# Crystals that contain carbon: basal-plane Drude plasma energy, volume per atom and basal-plane product of resistivity and mean free path

This section reports calculated basal-plane Drude plasma energy, volume per atom and basal-plane product of resistivity and mean free path for 11 crystals that contain carbon. All values come from r2SCAN calculations carried out in the unnamed code.

```
crystal	basal-plane Drude plasma energy (eV)	volume per atom (Å³)	basal-plane product of resistivity and mean free path (×10⁻¹⁶ Ω m²)
Ta2WCN2 (P-6m2)	2.123	10.780	25.139
ZrTiC2 (P4/mmm)	3.280	11.717	29.666
ZrTi2C3 (P-3m1)	3.604	11.125	26.297
Zr2Hf2C (P4/mmm)	3.613	19.316	12.770
TaSiC2 (P3m1)	3.805	12.252	14.297
WGeC2 (P3m1)	3.853	12.512	18.062
Nb2CN (P3m1)	3.908	13.635	13.082
Nb2AlC (R-3m)	4.749	14.819	11.081
NbC (WC type)	5.622	11.597	6.585
HfNbCN (P4/mmm)	7.550	11.462	7.633
HfNb2CN2 (I4/mmm)	8.372	11.269	6.002
```

Within this set, knowing the volume per atom of a crystal says little about its basal-plane product of resistivity and mean free path. ZrTi2C3 and HfNb2CN2 have almost the same volume per atom (11.125 Å³ and 11.269 Å³) but a clearly different basal-plane product of resistivity and mean free path (26.297 ×10⁻¹⁶ Ω m² and 6.002 ×10⁻¹⁶ Ω m²). The largest volume per atom in the table belongs to Zr2Hf2C (19.316 Å³). The smallest volume per atom belongs to Ta2WCN2 (10.780 Å³).